For 11 crystals that contain palladium, the table gives the degree of spin polarisation near the Fermi level and maximum atomic spin moment as calculated with vdW-DF-C09 in SIESTA. A relaxation with PBEsol provides the crystal structures for these calculations. The mean atomic mass needs no calculation, since the formula fixes it.

| crystal | structure | degree of spin polarisation (%) | max. spin moment of an atom (μB) | mean atomic mass (u) |
|---|---|---|---|---|
| MnNi6Pd | P4/mmm | 27.24 | 2.96 | 64.2 |
| CoNi6Pd | R-3m | 68.32 | 1.85 | 64.7 |
| Mn2NiPd | P4/mmm | 47.32 | 3.61 | 68.7 |
| MnFeCoPd | P4mm | 39.02 | 2.74 | 69.0 |
| Fe2NiPd | P4/mmm | 48.04 | 2.77 | 69.2 |
| MnCoNiPd | P4mm | 63.42 | 3.56 | 69.7 |
| Co2Pd | I4/mcm | 77.02 | 1.82 | 74.8 |
| FePd | R-3m | 67.83 | 2.88 | 81.1 |
| FePd | P3m1 | 69.02 | 2.84 | 81.1 |
| VPd4Ge | P-6m2 | 39.30 | 1.61 | 91.5 |
| MnCoPdPt | P4mm | 59.53 | 3.75 | 103.8 |

The maximum atomic spin moment ranges from 1.61 μB for VPd4Ge to 3.75 μB for MnCoPdPt. We find no clear link between maximum atomic spin moment and degree of spin polarisation near the Fermi level in these data. Averaging the maximum atomic spin moment gives 3.32 μB over the 5 crystals that contain manganese and 2.29 μB over the others.